# Films with (110) faces: minimum direct gap, ionisation energy and electron affinity

Here we turn to 7 films with (110) faces, whose minimum direct gap, ionisation energy and electron affinity were calculated with rev-vdW-DF2. All calculations were made in VASP 6.6.1, and the table below sets out the results. All crystal structures were first relaxed with a different method, namely PBE, and then used in these calculations.

| crystal | crystal structure | film | minimum direct gap (eV) | ionisation energy (eV) | electron affinity (eV) |
|---|---|---|---|---|---|
| LuN(110) | rock salt | 10.1 Å | 0.589 | 3.4 | 2.774 |
| YPbPS(110) | P4/mmm | 5.8 Å | 0.555 | 3.4 | 3.083 |
| LiInTe2(110) | I-42d | 6.9 Å | 1.563 | 5.6 | 4.059 |
| Sc2AlN3(110) | I4/mmm | 11.0 Å | 0.701 | 3.9 | 3.218 |
| ScAlN2(110) | P4/mmm | 8.7 Å | 1.391 | 3.9 | 2.539 |
| GeSn(110) | zinc blende | 4.4 Å, H-capped | 1.587 | 5.1 | 3.752 |
| SnS(110) | Pnma | 5.7 Å | 1.119 | 5.5 | 4.517 |

The minimum direct gap spans a range from 0.555 eV for YPbPS(110) up to 1.587 eV for GeSn(110). The minimum direct gap tends to follow the ionisation energy. Crystals whose ionisation energy is higher mostly show a larger minimum direct gap, though not in every case. One departure from the rule is found in LiInTe2(110), whose ionisation energy of 5.6 eV is higher than the 5.1 eV of GeSn(110), while its minimum direct gap of 1.563 eV is smaller than the 1.587 eV of GeSn(110).